Crystals of space group Amm2, calculated Fermi velocity and density of states near the Fermi level

Below are calculated values of the Fermi velocity and density of states near the Fermi level for 7 crystals of space group Amm2. The method throughout was r2SCAN, run in the unnamed plane-wave code. The geometries used here come from an earlier relaxation with PBEsol. Unlike the other columns, the mean atomic mass is not a computed quantity but follows from the formula.

| crystal | mean Fermi velocity (×10⁵ m/s) | mean atomic mass (u) | DOS within 0.2 eV of the Fermi level (states/eV per atom) |
|---|---|---|---|
| VMnB2 | 3.2 | 31.9 | 0.388 |
| LaNiC2 | 3.1 | 55.4 | 0.469 |
| TaMnB2 | 4.1 | 64.4 | 0.255 |
| FeNiB2 | 4.6 | 34.0 | 0.263 |
| NbMnB2 | 3.9 | 42.4 | 0.290 |
| LuNiC2 | 4.4 | 64.4 | 0.231 |
| YNiC2 | 4.0 | 42.9 | 0.270 |

The Fermi velocity is highest for FeNiB2 (4.6 ×10⁵ m/s) and lowest for LaNiC2 (3.1 ×10⁵ m/s). Where the Fermi velocity is higher, the density of states near the Fermi level is mostly lower, though not in every case.

Compare FeNiB2 and TaMnB2. Although FeNiB2 has the higher Fermi velocity (4.6 ×10⁵ m/s, with 4.1 ×10⁵ m/s for TaMnB2), its density of states near the Fermi level is higher, at 0.263 states/eV per atom against 0.255 states/eV per atom. In the series VMnB2 3.2 ×10⁵ m/s, NbMnB2 3.9 ×10⁵ m/s, TaMnB2 4.1 ×10⁵ m/s, only one element is swapped for the next one down its group, and the Fermi velocity increases at every step.